Calculated Fermi velocity and density of states near the Fermi level for elemental crystals

The table lists the Fermi velocity and density of states near the Fermi level of 13 elemental crystals, calculated with LDA in ABINIT 10.8.3. Before the present calculations, each structure was relaxed with PBE.

```
crystal  structure  mean Fermi velocity (×10⁵ m/s)  DOS within 0.2 eV of the Fermi level (states/eV per atom)
Nb             hcp                           4.723                                                      1.413
Ta             hcp                           4.820                                                      1.302
Ni             bcc                           2.377                                                      1.875
W              bcc                           8.040                                                      0.482
Ni             fcc                           2.726                                                      1.776
Ti             hcp                           2.628                                                      1.135
Zr             fcc                           4.820                                                      1.524
Rb             hcp                           6.990                                                      0.904
Al             hcp                          14.706                                                      0.431
Rb        I4_1/amd                           6.300                                                      0.867
Fe             fcc                           3.507                                                      1.780
Fe             bcc                           3.988                                                      0.975
Au             bcc                          13.600                                                      0.296
```

There is an inverse tendency: where the Fermi velocity is higher, the density of states near the Fermi level is usually lower. Zr is an exception to this: its Fermi velocity is higher than that of Ti (4.820 ×10⁵ m/s against 2.628 ×10⁵ m/s), yet its density of states near the Fermi level is higher (1.524 states/eV per atom against 1.135 states/eV per atom). Of the crystals in the table, Al has the highest Fermi velocity, at 14.706 ×10⁵ m/s, and Ni (bcc) has the lowest Fermi velocity, at 2.377 ×10⁵ m/s.